# Computed values for crystals of two elements: mean nearest-neighbour distance, c-axis Drude plasma energy and electron mean free path at 300 K

Calculated with r2SCAN in the unnamed code, the mean nearest-neighbour distance, c-axis Drude plasma energy and electron mean free path at 300 K of 9 crystals of two elements are set out below.

| crystal | structure | mean nearest-neighbour distance (Å) | c-axis Drude plasma energy (eV) | electron mean free path at 300 K (nm) |
|---|---|---|---|---|
| V3Cu2 | I4/mmm | 2.5164 | 2.90 | 3.09 |
| NbRe2 | I4/mmm | 2.7351 | 7.15 | 4.71 |
| CuPt3 | P4/mmm | 2.6681 | 6.25 | 5.70 |
| AgPt2 | I4/mmm | 2.7594 | 4.30 | 6.17 |
| In3Au2 | P-3m1 | 2.8115 | 7.30 | 7.25 |
| Hf2Si | I4/mcm | 2.7235 | 4.74 | 10.26 |
| MoGe | WC type | 2.5665 | 4.26 | 14.03 |
| IrO2 | rutile | 1.9583 | 3.19 | 15.40 |
| AlCu | WC type | 2.5679 | 6.21 | 21.71 |

The c-axis Drude plasma energies and mean nearest-neighbour distances broadly rise together: crystals with a higher c-axis Drude plasma energy mostly show a larger mean nearest-neighbour distance. The tendency does not hold for CuPt3 and AgPt2. Here the crystal with the higher c-axis Drude plasma energy, CuPt3 (6.25 eV against 4.30 eV), has the smaller mean nearest-neighbour distance (2.6681 Å against 2.7594 Å).